### The change in volume per atom and distance to the site's neighbours of point defects in crystals that contain tellurium

Using PBE+D4 in CP2K, we obtain the change in volume per atom and distance to the site's neighbours of 8 point defects in crystals that contain tellurium. The table below lists the results.

| crystal | crystal structure | defect | change in volume (%) | mean distance to neighbours (Å) |
|---|---|---|---|---|
| Cd4TeS3 | P-43m | As-doped, cell of 32 atoms | 0.58 | 2.61 |
| Cd3Hg2Te5 | R3m | 11.1% Ga | -0.36 | 2.73 |
| Cd5Te4Se | R3m | 8.33% Sb | -0.12 | 2.77 |
| BiTe | P-3m1 | 5.56% Se | -0.62 | 3.15 |
| Te4Se5 | P1 | 6.25% I | 1.18 | 2.94 |
| BiSb3Te6 | R3m | 5.56% P | -2.05 | 2.67 |
| Bi4Te3 | R-3m | 8.33% P | -2.43 | 3.02 |
| Cd4TeSe2S | Pmm2 | 12.5% P | -0.94 | 2.50 |

In this table, the distance to the site's neighbours does not follow the change in volume per atom in any clear way. Of the crystals in the table, 4 contain cadmium. Their mean distance to the site's neighbours is 2.65 Å, that of the others 2.94 Å. BiTe with 5.56% Se has the largest distance to the site's neighbours in the table, 3.15 Å, and Cd4TeSe2S with 12.5% P has the smallest, 2.50 Å.